# Results for crystals that contain selenium: effective electron mass and band gap

I computed the effective electron mass and band gap for 9 crystals that contain selenium with PBE, using Quantum ESPRESSO 7.5, and collect the results in the following table. The geometries come from a prior relaxation with PBEsol.

| crystal | structure | electron mass (mₑ) | band gap (eV) |
|---|---|---|---|
| Cs2H2SeSO8 | Pc | 0.9 | 4.022 |
| Rb4TiSe4 | P-43m | 1.8 | 2.228 |
| Cs4TiSe4 | P-43m | 1.8 | 2.194 |
| Al4SeS3 | Pm | 1.0 | 1.788 |
| Na3PSe2S2 | P2_1 | 0.6 | 1.502 |
| Y2Se2S | P-6m2 | 0.8 | 0.854 |
| Bi2SeCl2O | P-4m2 | 0.3 | 0.847 |
| AuAsP2Se7 | C2 | 0.4 | 0.458 |
| Ga2Tl2TeSeS2 | Pma2 | 0.3 | 0.347 |

In most cases, the crystal with the larger band gap also has the larger effective electron mass. Not every pair follows this. For Cs2H2SeSO8 the band gap is 4.022 eV and for Cs4TiSe4 it is 2.194 eV, so Cs2H2SeSO8 has the larger band gap, yet the effective electron mass of Cs2H2SeSO8, 0.9 mₑ, is smaller than that of Cs4TiSe4, 1.8 mₑ.